Below are 10 crystals of three elements. Their density and volume per atom were computed at the LDA level with SIESTA 5.4.2. The mean atomic mass is not a calculated result. It follows directly from the chemical formula.

| crystal | structure | density (g/cm³) | volume per atom (Å³) | mean atomic mass (u) |
|---|---|---|---|---|
| Sc3AlN4 | P-43m | 3.499 | 12.9 | 27.2 |
| Al5InN6 | P3m1 | 4.196 | 11.0 | 27.8 |
| NbVO4 | I-4m2 | 4.947 | 11.6 | 34.6 |
| Sc2GaN3 | C2/c | 5.340 | 10.5 | 33.6 |
| Ga5As3N2 | Imm2 | 5.802 | 17.2 | 60.1 |
| Cd3Te2Se | Cm | 5.900 | 31.5 | 111.9 |
| Os2TeSe3 | P3m1 | 9.788 | 21.1 | 124.2 |
| AlCuPt | Imma | 12.243 | 12.9 | 95.2 |
| Au4NCl | I-4m2 | 13.217 | 17.5 | 139.6 |
| TaW2Mo | P4/mmm | 17.012 | 15.7 | 161.1 |

Of all the crystals, Cd3Te2Se has the largest volume per atom, with 31.5 Å³. At the other end stands Sc2GaN3, with 10.5 Å³. A tendency appears when we sort by the mean atomic mass. As the mean atomic mass becomes higher, the volume per atom mostly becomes larger.

An exception to the trend: TaW2Mo has a higher mean atomic mass than Cd3Te2Se (161.1 u against 111.9 u), but a smaller volume per atom (15.7 Å³ against 31.5 Å³). We find the same kind of exception for Sc2GaN3 and Sc3AlN4. Here Sc2GaN3 has the higher mean atomic mass, 33.6 u compared with 27.2 u. Its volume per atom should then follow the tendency. Instead, the volume per atom of Sc2GaN3 is smaller, at 10.5 Å³ compared with 12.9 Å³ for Sc3AlN4. Some crystals here contain aluminium, namely 3 of them. Their volume per atom averages 12.3 Å³. The rest average 17.9 Å³.